Calculated mean nearest-neighbour distance, density and density of states near the Fermi level of crystals that contain tungsten

This table lists the mean nearest-neighbour distance, density and density of states near the Fermi level of 14 crystals that contain tungsten, which I calculated with PBE in the unnamed code. Note on the mean atomic mass: it is derived from the formula, not from the calculations.

| crystal | mean nearest-neighbour distance (Å) | density (g/cm³) | mean atomic mass (u) | DOS within 0.2 eV of the Fermi level (states/eV per atom) |
|---|---|---|---|---|
| WMoO5 (I4mm) | 1.877 | 4.76 | 51 | 0.41 |
| IrWO5 (Amm2) | 1.901 | 8.13 | 65 | 0.25 |
| TiWSi2 (Pmc2_1) | 2.501 | 8.23 | 72 | 0.72 |
| TaWSi2 (P-6m2) | 2.565 | 11.21 | 105 | 0.50 |
| Nb2W (P-3m1) | 2.819 | 11.82 | 123 | 0.95 |
| NbWMo2 (Cmm2) | 2.734 | 11.88 | 117 | 0.48 |
| WC (zinc blende) | 2.034 | 12.54 | 98 | 0.53 |
| WMoN (Imma) | 2.125 | 13.23 | 98 | 0.51 |
| Hf2CrWN2 (P4mm) | 2.174 | 13.56 | 103 | 0.46 |
| TiW2 (Cmmm) | 2.707 | 14.28 | 139 | 0.98 |
| Ta2CrWN2 (P4mm) | 2.143 | 14.59 | 104 | 0.28 |
| NiPdW2 (Pmmm) | 2.629 | 15.26 | 133 | 0.97 |
| Ni3W4 (Fmm2) | 2.537 | 15.47 | 130 | 0.84 |
| Ta3W4 (R3) | 2.762 | 17.96 | 183 | 0.65 |

I see a tendency for crystals with a higher mean atomic mass to have a higher density of states near the Fermi level too, with some exceptions. Against this tendency, the density of states near the Fermi level of NbWMo2 (0.48 states/eV per atom) is lower than that of TiWSi2 (0.72 states/eV per atom), although NbWMo2 has a higher mean atomic mass (117 u against 72 u).